Crystals of space group P3m1: calculated volume per atom and density

For 9 crystals of space group P3m1, we calculated the volume per atom and density with r2SCAN+rVV10+SOC, using the unnamed plane-wave code. The results are collected in the table below.

| crystal | volume per atom (Å³) | density (g/cm³) |
|---|---|---|
| AlWN2 | 11.00 | 9.0 |
| In2GeSb2Te7 | 30.98 | 6.4 |
| Ga3InTe4 | 31.62 | 5.5 |
| Si2Sn3C3 | 17.08 | 5.4 |
| Si2Ge3Sn3 | 26.12 | 5.0 |
| InGe2SbS5 | 22.11 | 4.5 |
| Si3Sn | 23.31 | 3.6 |
| Si6GeSn | 21.91 | 3.4 |
| Si3Ge | 20.59 | 3.2 |

Among these crystals, Ga3InTe4 has the largest volume per atom, 31.62 Å³, and AlWN2 the smallest, 11.00 Å³. No systematic connection between the density and the volume per atom is apparent in these results. The density is the mean atomic mass divided by the volume per atom. With the mass in u and the volume in Å³, multiplying this ratio by 1.6605 gives the density in g/cm³. Taking only the 3 crystals that contain indium, the mean volume per atom comes to 28.24 Å³. Over all other entries it is 20.00 Å³. The density hardly distinguishes Ga3InTe4 from Si2Sn3C3, with 5.5 g/cm³ and 5.4 g/cm³. Their volumes per atom, however, are 31.62 Å³ and 17.08 Å³.